Table of Debye temperature, elastic constant C33 and volume per atom for crystals of two elements

VASP was used with r2SCAN to calculate Debye temperature, elastic constant C33 and volume per atom. The calculations cover 6 crystals of two elements. The table below gives the results.

```
crystal	structure	elastic Debye temperature (K)	C33 (GPa)	volume per atom (Å³)
GeO2	P4_2/mnm	776	614	9.347
CrB2	P6/mmm	1016	397	7.870
HgSe	wurtzite	141	80	29.731
InAs	wurtzite	246	115	28.486
ThAg2	P6/mmm	217	116	22.898
SiO2	P3_221	573	107	12.658
```

In this table, a larger volume per atom tends to go with a lower Debye temperature. The tendency has exceptions. Compare InAs with ThAg2. The volume per atom is 28.486 Å³ for InAs and 22.898 Å³ for ThAg2, so it is larger for InAs. The Debye temperature is 246 K for InAs and 217 K for ThAg2, which is higher for InAs. The volume per atom ranges from 7.870 Å³ for CrB2 to 29.731 Å³ for HgSe.